Runs in GPAW with r2SCAN gave the defect formation energy and maximum gap near the Fermi level of the 9 point defects in crystals that contain oxygen listed in the table.

```
crystal    crystal structure                                      defect  defect formation energy (eV)  max. gap near the Fermi level (eV)
BPO4                     I-4           P-on-B antisite, cell of 30 atoms                          5.95                                 4.2
PbHBrO                  Pnma                Pb vacancy, cell of 31 atoms                          4.81                                 3.2
Ta2O5                   Pbam   O vacancy (site 3 of 3), cell of 27 atoms                          6.52                                 2.3
Zn2Ni3O8              P6_3mc  Zn vacancy (4-fold site), cell of 25 atoms                          5.54                                 0.2
InBO3                   R-3c                 B vacancy, cell of 39 atoms                         11.21                                 1.7
Mg5ZnO6                 C2/m  Mg vacancy (site 3 of 3), cell of 23 atoms                          8.84                                 4.5
K2ZrO3                  Pnma           He interstitial, cell of 25 atoms                          0.63                                 4.5
HfGe2SnO8                I-4            H interstitial, cell of 25 atoms                          2.18                                 2.9
WMoO6                   P4mm            F interstitial, cell of 33 atoms                          0.27                                 1.0
```

In this table, knowing the maximum gap near the Fermi level of a crystal said little about its defect formation energy. Neutral defects only. Energies are for atoms exchanged with the pure elements.